## Crystals of space group C2/m that contain nitrogen: static permittivity and lattice parameter c

We report the static permittivity and lattice parameter c of 10 crystals of space group C2/m that contain nitrogen. The values were obtained from PBEsol calculations in VASP 6.6.1.

```
crystal,static relative permittivity,c (Å)
NaN3,4.98,5.35
Ca2MgC3N6,8.31,5.25
CaMg2C3N6,8.47,5.16
Mg2CdC3N6,9.71,5.13
YAl2InN4,30.94,5.36
Y2ScInN4,48.88,5.76
Sc2AlIn3N6,49.48,5.49
YScInN3,54.19,6.63
TiMoN2O2,65.54,6.59
Sc4AlGaN6,73.87,5.41
```

The static permittivity mostly increases with the lattice parameter c, so a larger lattice parameter c usually means a higher static permittivity. NaN3 and Mg2CdC3N6 run against this tendency. NaN3 has the larger lattice parameter c of the two (5.35 Å against 5.13 Å), yet its static permittivity is lower (4.98 against 9.71). A further exception is found for Y2ScInN4 relative to Sc4AlGaN6. Its lattice parameter c of 5.76 Å is larger than the value of 5.41 Å for Sc4AlGaN6. Its static permittivity, however, is lower, at 48.88 compared with 73.87. Across the table, the static permittivity spans from 4.98 for NaN3 up to 73.87 for Sc4AlGaN6.